Computed change in volume per atom and distance to the site's neighbours of point defects in crystals that contain carbon

The values in the table were obtained from PET-OMat-S calculations in UPET and cover the change in volume per atom and distance to the site's neighbours of 19 point defects in crystals that contain carbon.

| crystal | crystal structure | defect | change in volume (%) | mean distance to neighbours (Å) |
|---|---|---|---|---|
| Ti3NbAl2C2 | P3m1 | 12.5% Ge | 3.87 | 2.364 |
| Nb2CN | Imm2 | 12.5% S | 2.55 | 2.394 |
| Ti3VAl2C2 | P3m1 | Hf-doped, cell of 32 atoms | 1.34 | 2.207 |
| Si2C3 | I-4m2 | 3.33% B | 0.96 | 1.904 |
| Ta2CN | P3m1 | 25% O, −3% biaxial strain in the (0001) plane | 0.95 | 2.184 |
| Ta2C | CdI2 type | F-doped, cell of 27 atoms | 0.79 | 2.362 |
| Si5Ge2C3 | Imm2 | 10% Ga | 0.70 | 2.058 |
| HfTi2Si3C6 | P31m | 5.56% B | 0.69 | 2.078 |
| Si7Ge4SnC4 | P3m1 | 4.76% Ga | 0.56 | 2.293 |
| SiGe5C6 | P31m | 6.67% Al | 0.25 | 2.008 |
| V2AlC | P6_3/mmc | 25% Zn | 0.02 | 2.825 |
| YHfC4 | Pmmm | 25% Ca | −0.04 | 2.825 |
| Si4SnC5 | P3m1 | In-doped, cell of 40 atoms | −0.04 | 2.142 |
| Si3C | P-4m2 | As-doped, +1.2% biaxial strain in the (001) plane, cell of 32 atoms | −0.23 | 2.342 |
| GeCS4 | I-4 | Al-doped, cell of 30 atoms | −0.30 | 2.297 |
| Nb3CN2 | I4/mmm | 16.7% Ta | −0.39 | 2.216 |
| SiC | P6_3mc | 2.78% N | −0.39 | 1.921 |
| Zr2Ta5C7 | C2/m | W-doped, cell of 28 atoms | −0.52 | 2.255 |
| Ti3WC4 | R-3m | 8.33% V | −0.64 | 2.136 |

Ti3NbAl2C2 with 12.5% Ge and As-doped Si3C had nearly the same distance to the site's neighbours (2.364 Å and 2.342 Å) but a clearly different change in volume per atom: 3.87 % against −0.23 %. No clear connection between the distance to the site's neighbours and the change in volume per atom was found in this set. We compared the 8 crystals that contain silicon with the rest: their mean distance to the site's neighbours was 2.093 Å, compared with 2.370 Å for the others.